The Fermi velocity and phonon-limited resistivity at 300 K of 10 crystals of space group R-3m were calculated with PBEsol in the unnamed plane-wave code, and the results are collected in the following table.

```json
[
  {"crystal": "BaSi2", "mean Fermi velocity (×10⁵ m/s)": 3.816, "resistivity from phonons at 300 K (μΩ cm)": 82.3},
  {"crystal": "ZrTiGe2", "mean Fermi velocity (×10⁵ m/s)": 4.008, "resistivity from phonons at 300 K (μΩ cm)": 42.4},
  {"crystal": "Al2SbP", "mean Fermi velocity (×10⁵ m/s)": 8.783, "resistivity from phonons at 300 K (μΩ cm)": 18.5},
  {"crystal": "Sc2AsTe", "mean Fermi velocity (×10⁵ m/s)": 4.928, "resistivity from phonons at 300 K (μΩ cm)": 22.4},
  {"crystal": "Al2PN", "mean Fermi velocity (×10⁵ m/s)": 8.195, "resistivity from phonons at 300 K (μΩ cm)": 26.9},
  {"crystal": "TiNbC2", "mean Fermi velocity (×10⁵ m/s)": 6.214, "resistivity from phonons at 300 K (μΩ cm)": 16.5},
  {"crystal": "Sc2SeS", "mean Fermi velocity (×10⁵ m/s)": 4.240, "resistivity from phonons at 300 K (μΩ cm)": 35.6},
  {"crystal": "CaSi2", "mean Fermi velocity (×10⁵ m/s)": 4.099, "resistivity from phonons at 300 K (μΩ cm)": 34.9},
  {"crystal": "SrSi2", "mean Fermi velocity (×10⁵ m/s)": 4.444, "resistivity from phonons at 300 K (μΩ cm)": 33.4},
  {"crystal": "LaZrN2", "mean Fermi velocity (×10⁵ m/s)": 7.358, "resistivity from phonons at 300 K (μΩ cm)": 16.0}
]
```

The phonon-limited resistivity at 300 K and the Fermi velocity tend to move in opposite directions: where the phonon-limited resistivity at 300 K is higher, the Fermi velocity is usually lower. Al2SbP and LaZrN2 go against this tendency. Al2SbP has the higher phonon-limited resistivity at 300 K (18.5 μΩ cm against 16.0 μΩ cm), yet its Fermi velocity is higher: 8.783 ×10⁵ m/s against 7.358 ×10⁵ m/s. Likewise, Al2PN has a higher phonon-limited resistivity at 300 K than TiNbC2 (26.9 μΩ cm versus 16.5 μΩ cm), but its Fermi velocity is higher, with 8.195 ×10⁵ m/s for Al2PN compared with 6.214 ×10⁵ m/s for TiNbC2.